## Effective electron mass and minimum direct gap, crystals that contain silicon

Listed below are 10 crystals that contain silicon. Their effective electron mass and minimum direct gap were calculated in CP2K with PBE. Structures were relaxed beforehand with LDA. Some of these crystals exist only on paper, and calculations of this kind cannot tell whether they can be made.

```
crystal        structure  electron mass (mₑ)  minimum direct gap (eV)
SiGeSn2O8           Cmm2                0.24                    1.710
SnSiO4            I4_1md                0.28                    2.511
HfSiGeSnO8         I-4m2                0.35                    2.552
Si4SnC5              R3m                0.39                    2.773
Si5SnC6             P3m1                0.43                    2.421
Zr3Si5C8             P-4                0.44                    0.351
SiGeN2O               Cm                0.47                    3.784
Y2HfSiO7              Cm                0.50                    5.055
ZrHf2Si2SnO12         C2                0.92                    4.118
ZrSi5N8              I-4                1.03                    3.485
```

On the whole, the larger the minimum direct gap, the larger the effective electron mass. For SnSiO4 the minimum direct gap is larger than for Zr3Si5C8 (2.511 eV, 0.351 eV), but the effective electron mass is smaller (0.28 mₑ, 0.44 mₑ). Minimum direct gap is largest for Y2HfSiO7 (5.055 eV) and smallest for Zr3Si5C8 (0.351 eV).